## Band gaps of selected crystals that contain silicon

For 11 crystals that contain silicon I calculated band gaps with PBE+D2. The runs were done in Quantum ESPRESSO 7.5, and the results are in the table. The input structures are PBEsol-relaxed. Note on the mass column: it is determined by the formula and involves no calculation.

```
crystal	structure	band gap (eV)	mean atomic mass (u)
Li2Si	R-3m	0.000	14.0
SiO2	P3_221	5.842	20.0
SiO2	P4_32_12	5.617	20.0
NiSi	Pnma	0.000	43.4
ScNbSi2	Amm2	0.000	48.5
Si6GeSn4C	P-4m2	0.000	60.7
CaPd2Si2	I4/mmm	0.000	61.8
RuSi	P2_13	0.235	64.6
Si3GeSn2	I-4m2	0.265	65.7
SiGe7	P-43m	0.202	67.1
MoSiSn	P3_212	0.167	80.9
```

Sorted by mean atomic mass, the band gap values are scattered without a clear pattern.